The elastic constant C13, Drude plasma energy and Fermi velocity of 15 crystals of space group P4/mmm that contain tungsten are listed below. They were computed with the unnamed code, using PBEsol.

| crystal | C13 (GPa) | Drude plasma energy (eV) | mean Fermi velocity (×10⁵ m/s) |
|---|---|---|---|
| Ru2WMo | 261.08 | 8.71 | 5.254 |
| TiTaW2 | 192.25 | 8.03 | 4.914 |
| CuIr2W | 231.19 | 7.31 | 5.320 |
| Rh2WMo | 204.78 | 7.25 | 7.157 |
| RhW | 211.49 | 7.23 | 7.648 |
| TaW2Mo | 182.05 | 7.00 | 7.887 |
| Al2PtW | 178.86 | 6.44 | 6.351 |
| Pt2WMo | 217.25 | 6.33 | 4.162 |
| Cu2PtW | 211.78 | 5.15 | 2.794 |
| Ta2PtW | 236.42 | 5.07 | 4.017 |
| TiAl2W | 110.25 | 5.00 | 3.453 |
| TiAlW2 | 122.82 | 4.99 | 4.095 |
| Ta2RuW | 175.03 | 4.26 | 3.823 |
| Ti2AlW | 107.09 | 4.21 | 3.883 |
| Ti2InW | 106.79 | 3.79 | 3.368 |

The elastic constant C13 is highest for Ru2WMo, with 261.08 GPa. It is lowest for Ti2InW, with 106.79 GPa. In most cases, a higher Drude plasma energy goes with a higher elastic constant C13. Compare TiTaW2 with Ta2PtW. The Drude plasma energy is higher for TiTaW2 (8.03 eV) than for Ta2PtW (5.07 eV). Still, the elastic constant C13 of TiTaW2 is lower, at 192.25 GPa against 236.42 GPa. Likewise, Rh2WMo has a higher Drude plasma energy than Pt2WMo (7.25 eV and 6.33 eV). Its elastic constant C13 does not follow. It is lower, with 204.78 GPa for Rh2WMo and 217.25 GPa for Pt2WMo. Among the crystals, 5 contain titanium. Their mean elastic constant C13 is 127.84 GPa, against 210.99 GPa for the rest.